Table of formation energy and band gap for crystals of space group Pmn2_1 that contain oxygen

Below are 10 crystals of space group Pmn2_1 that contain oxygen with their formation energy and band gap. The values come from r2SCAN calculations in GPAW. The mean atomic mass column is obtained from the formula, not from the calculations.

```
crystal    formation energy (eV/atom)  mean atomic mass (u)  band gap (eV)
CdBi2O6                       -0.9064                 69.60           0.33
CdSeO4                        -0.9574                 42.56           2.89
CrHO2                         -1.9101                 21.25           2.17
NbRuO4                        -2.0883                 43.00           0.00
LaIn2BiO6                     -2.1508                 67.35           3.29
NbMoO4                        -2.3834                 42.14           0.00
TaNbO4                        -2.7930                 56.31           0.00
YTi2AuO6                      -2.8085                 47.76           1.51
ZrNbO4                        -3.1876                 41.35           0.00
ZrHfO4                        -3.7319                 55.62           4.28
```

The 4 crystals that contain niobium have a mean band gap of 0.00 eV. The others average 2.41 eV. No consistent trend connects the band gap with the mean atomic mass in the table.